### Band gaps of crystals of space group P-4m2

In the table, 7 crystals of space group P-4m2 are given with their band gaps, which were obtained from LDA calculations in Elk 10.4.9. All structures had been relaxed beforehand, with PBEsol. Mean atomic masses are taken from the formulas and are not results of the calculations.

\begin{tabular}{lrr}
\hline
crystal & mean atomic mass (u) & band gap (eV) \\
\hline
HgZnTe2 & 130 & 0.00 \\
Si3Pb & 73 & 0.00 \\
Al4Bi2SbAs & 90 & 0.25 \\
ZrHfPd2Sn2 & 120 & 0.47 \\
ScAlAs2 & 55 & 0.75 \\
Zn2TeS & 73 & 0.79 \\
AlInP2 & 51 & 1.49 \\
\hline
\end{tabular}

Among the listed crystals, 3 contain aluminium. Their mean band gap is 0.83 eV, against 0.32 eV for the others. A tendency can be seen for the band gap to be smaller in crystals whose mean atomic mass is higher. An exception is found for ZrHfPd2Sn2 and Si3Pb: the mean atomic mass of ZrHfPd2Sn2 is higher (120 u against 73 u), yet its band gap is larger (0.47 eV against 0.00 eV).